Computed values of maximum zone-centre phonon frequency without LO shift, formation energy and mean nearest-neighbour distance for crystals of space group Fm-3m

The table below lists the maximum zone-centre phonon frequency without LO shift, formation energy and mean nearest-neighbour distance of 17 crystals of space group Fm-3m, all calculated with LDA in VASP.

```
crystal    max. phonon at Γ, no LO shift (cm⁻¹)  formation energy (eV/atom)  mean nearest-neighbour distance (Å)
Zn6WO8                                   598.35                      -1.571                                 2.07
BaCaTi2O6                                828.44                      -3.505                                 2.11
Sr2ZrTiO6                                869.19                      -3.628                                 2.12
Ba2ZrTiO6                                792.37                      -3.616                                 2.16
Ba2TaAsO6                                799.08                      -2.893                                 2.18
LiHf2BiO6                                933.08                      -2.833                                 2.18
Cs2TlNiF6                                461.62                      -2.390                                 2.19
Ba2TaSbO6                                809.16                      -2.905                                 2.20
BaSrHf2O6                                866.08                      -3.781                                 2.22
Ba2ZrHfO6                                825.00                      -3.746                                 2.24
BaSrZr2O6                                843.50                      -3.673                                 2.24
Li6ZnCl8                                 417.10                      -1.881                                 2.45
Cs2TlBiF6                                471.13                      -2.585                                 2.49
CaLi6Cl8                                 392.78                      -2.116                                 2.54
NiW3                                     193.38                       0.256                                 2.65
Tl2TeCl6                                 310.55                      -0.945                                 2.72
LiAg7                                    297.48                      -0.075                                 2.81
```

Of all the crystals in the table, LiHf2BiO6 has the highest maximum zone-centre phonon frequency without LO shift, at 933.08 cm⁻¹, and NiW3 the lowest maximum zone-centre phonon frequency without LO shift, at 193.38 cm⁻¹. Crystals with a higher formation energy tend to have a lower maximum zone-centre phonon frequency without LO shift, although the trend is not strict. One exception is worth pointing out: LiHf2BiO6 has a higher formation energy than Ba2ZrHfO6 (-2.833 eV/atom against -3.746 eV/atom), but its maximum zone-centre phonon frequency without LO shift is higher, 933.08 cm⁻¹ compared with 825.00 cm⁻¹. Taking the mean maximum zone-centre phonon frequency without LO shift of the 10 crystals that contain oxygen gives 816.43 cm⁻¹, and the same mean for all the others gives 363.43 cm⁻¹.